A comparison of gap between filled and empty levels and maximum atomic spin moment across point defects in crystals that contain sodium

Calculations with PBE in the unnamed plane-wave code provide the gap between filled and empty levels and maximum atomic spin moment of the 8 point defects in crystals that contain sodium shown in the table below.

```
crystal       crystal structure                                                            defect  gap between filled and empty levels (eV)  max. spin moment of an atom (μB)
Na4Li2MnCl8              I4/mmm                          far pair of Br dopants, cell of 30 atoms                                      2.43                             4.368
NaLiCr2O4                   P-1                                  N interstitial, cell of 33 atoms                                      1.06                             2.301
RbNaH2O2                     Pm  N-doped, +1% biaxial strain in the (001) plane, cell of 36 atoms                                      0.91                             0.230
NaAlO2                     R-3m                                      Al vacancy, cell of 51 atoms                                      0.05                             0.345
Ba2NaCu2AgO4                P-1                                        Pd-doped, cell of 30 atoms                                      0.04                             0.447
Na3VO4                    I-42m                                        Ti-doped, cell of 32 atoms                                      0.04                             0.193
Na6CuAuO4                  Cmmm                                      Cu vacancy, cell of 47 atoms                                      0.00                             0.293
Na2LiRh3O6                 C2/m                                      Na vacancy, cell of 35 atoms                                      0.00                             0.090
```

At the extremes of the table are Na4Li2MnCl8 (far pair of Br dopants), whose maximum atomic spin moment of 4.368 μB is the largest maximum atomic spin moment listed, and the Na vacancy in Na2LiRh3O6, whose maximum atomic spin moment of 0.090 μB is the smallest maximum atomic spin moment. A larger maximum atomic spin moment is, for the most part, accompanied by a larger gap between filled and empty levels.

Pd-doped Ba2NaCu2AgO4 departs from this tendency. Its maximum atomic spin moment is larger than that of N-doped RbNaH2O2 (0.447 μB against 0.230 μB), yet its gap between filled and empty levels is smaller (0.04 eV against 0.91 eV). The comparison of the Cu vacancy in Na6CuAuO4 with Ti-doped Na3VO4 likewise departs from the trend. Here the Cu vacancy in Na6CuAuO4 exhibits the larger maximum atomic spin moment (0.293 μB versus 0.193 μB), yet its gap between filled and empty levels of 0.00 eV is smaller than the 0.04 eV found for Ti-doped Na3VO4.